**Films with (11-20) faces that contain oxygen: electron affinity, surface energy and minimum direct gap**

Take 10 films with (11-20) faces that contain oxygen. Their electron affinity, surface energy and minimum direct gap were worked out with PBEsol in Quantum ESPRESSO 7.5, and that is what the table shows.

```
crystal           crystal structure    film  electron affinity (eV)  surface energy (J/m²)  minimum direct gap (eV)
La2ZnNiO6(11-20)                R-3   5.5 Å                    5.72                    1.1                      0.4
AlAuO2(11-20)                  R-3m   4.3 Å                    3.98                    1.5                      0.8
TaCuO3(11-20)                  R-3c  10.3 Å                    4.50                    0.9                      1.3
AlInO3(11-20)                   R3m   9.7 Å                    4.36                    1.4                      1.4
AlGaIn2O6(11-20)                R-3   5.3 Å                    4.82                    0.9                      1.6
MgAlInO4(11-20)                 R3m   8.2 Å                    3.86                    1.3                      1.9
Li2TaSbO6(11-20)                R-3   7.8 Å                    5.06                    1.5                      2.1
ScAlMgO4(11-20)                 R3m   8.1 Å                    2.03                    1.3                      3.7
ScAlO3(11-20)                   R3m  11.2 Å                    2.48                    1.4                      3.9
BeO(11-20)                 wurtzite   8.1 Å                    1.35                    1.6                      6.0
```

Of all the crystals here, the minimum direct gap is largest for BeO(11-20) (6.0 eV) and smallest for La2ZnNiO6(11-20) (0.4 eV). If you sort by minimum direct gap, the electron affinities tend to drop as you go, so a larger minimum direct gap mostly goes with a smaller electron affinity. The tendency does not hold for every pair. Li2TaSbO6(11-20) has the larger minimum direct gap (2.1 eV against 0.8 eV for AlAuO2(11-20)), yet its electron affinity of 5.06 eV is larger than that of AlAuO2(11-20), at 3.98 eV.